Volume per atom and density in a set of crystals that contain zirconium

For 8 crystals that contain zirconium, I calculated volume per atom and density with CHGNet 0.3.0 in the chgnet package, and the table collects them. Mean atomic mass in the table comes from the formula, not from the calculations.

| crystal | structure | mean atomic mass (u) | volume per atom (Å³) | density (g/cm³) |
|---|---|---|---|---|
| ZrSiO4 | I4_1/amd | 30.55 | 11.32 | 4.482 |
| ZrSiGeO6 | P2 | 31.99 | 18.66 | 2.848 |
| ZrHfSi2O8 | I-4m2 | 37.82 | 11.16 | 5.629 |
| ZrO2 | Pbcn | 41.07 | 13.04 | 5.229 |
| ZrHfVO6 | P3m1 | 46.29 | 10.52 | 7.310 |
| ZrSO | half-Heusler | 46.43 | 16.13 | 4.778 |
| ZrHfO4 | P-4m2 | 55.62 | 11.51 | 8.022 |
| Zr5HfN6 | C2/m | 59.89 | 12.17 | 8.170 |

Zr5HfN6 has the highest density here (8.170 g/cm³), and ZrSiGeO6 the lowest (2.848 g/cm³). By and large, the mean atomic mass is higher for crystals whose density is higher. Against the tendency, ZrHfSi2O8 and ZrSO stand the other way round in mean atomic mass: ZrHfSi2O8 has the higher density (5.629 g/cm³ vs. 4.778 g/cm³), but a mean atomic mass of 37.82 u, which is lower than 46.43 u. Density is mean atomic mass over volume per atom. For ZrSO the volume per atom is 16.13 Å³, for ZrHfSi2O8 it is 11.16 Å³, and this difference is large enough that ZrSO comes out less dense despite its heavier atoms. Mean density: 7.283 g/cm³ for the 4 crystals that contain hafnium, 4.334 g/cm³ for all the others. These results say nothing about whether all the crystals can be made, and some of them exist only on paper.